**Results for crystals of space group P4/nmm: band gaps**

I ran G0W0@PBE calculations in ABINIT 10.8.3 for 12 crystals of space group P4/nmm, and the table gives their band gaps. Before these calculations, I relaxed the crystal structures with PBE+D3(BJ). I did not calculate the mean atomic mass. It comes directly from the chemical formula.

| crystal | mean atomic mass (u) | band gap (eV) |
|---|---|---|
| LiHO | 7.98 | 7.495 |
| NaHO | 13.33 | 6.319 |
| CaHBr | 40.33 | 6.190 |
| SrHCl | 41.36 | 6.142 |
| SrHBr | 56.18 | 5.634 |
| LaIO | 93.94 | 5.417 |
| YIO | 77.27 | 5.031 |
| SrHI | 71.84 | 4.707 |
| BiClO | 86.81 | 3.598 |
| BiBrO | 101.63 | 3.179 |
| BiIO | 117.29 | 2.461 |
| AgI | 117.39 | 2.125 |

In this set, LiHO has the largest band gap and AgI the smallest band gap, with values of 7.495 eV and 2.125 eV. Crystals with a larger band gap mostly have a lower mean atomic mass. LaIO does not follow this: its band gap is larger than that of SrHI (5.417 eV against 4.707 eV), yet its mean atomic mass is higher (93.94 u against 71.84 u). I split the table into the 6 crystals that contain hydrogen and the others. The mean band gap is 6.081 eV in the first group and 3.635 eV in the second.